Films that contain zinc: surface energy, mean nearest-neighbour distance and band gap

Below are the surface energy, mean nearest-neighbour distance and band gap for 10 films that contain zinc. I computed every value with PBEsol in the unnamed code.

| crystal | crystal structure | film | surface energy (J/m²) | mean nearest-neighbour distance (Å) | band gap (eV) |
|---|---|---|---|---|---|
| Mg3Zn2O5(100) | C2/m | 17.3 Å | 2.663 | 2.03 | 0.0 |
| ZnAl4Ni(100) | I422 | 6.0 Å | 1.241 | 2.40 | 0.0 |
| MgZn3O4(010) | Cm | 4.9 Å | 1.179 | 1.89 | 1.9 |
| MgZn2N2(10-11) | P-3m1 | 7.7 Å | 1.102 | 2.07 | 0.4 |
| Sr2ZnCu2S2O2(100) | I4/mmm | 6.0 Å | 0.853 | 2.23 | 0.4 |
| SrZnCdAs2(11-20) | P3m1 | 4.3 Å | 0.606 | 2.63 | 1.1 |
| ZnS(11-20) | R3m | 5.7 Å | 0.548 | 2.26 | 2.7 |
| MgZn4S5(100) | Imm2 | 3.8 Å | 0.445 | 2.25 | 3.0 |
| Zn2SeS(11-20) | P3m1 | 5.8 Å | 0.431 | 2.30 | 2.5 |
| Zn5TeSe2S2(100) | Imm2 | 8.0 Å | 0.394 | 2.36 | 1.5 |

The band gap and the surface energy tend to move in opposite directions in this table, although a few rows break the pattern. Compare ZnS(11-20) and Zn5TeSe2S2(100). The band gap of ZnS(11-20) is larger (2.7 eV against 1.5 eV), and still its surface energy is higher (0.548 J/m² against 0.394 J/m²). MgZn3O4(010) and Sr2ZnCu2S2O2(100) also go against the trend. MgZn3O4(010) has the larger band gap of the two (1.9 eV against 0.4 eV), but its surface energy is higher than that of Sr2ZnCu2S2O2(100) (1.179 J/m² against 0.853 J/m²). Mean band gap: 2.0 eV over the 5 crystals that contain sulfur, 0.7 eV over all others.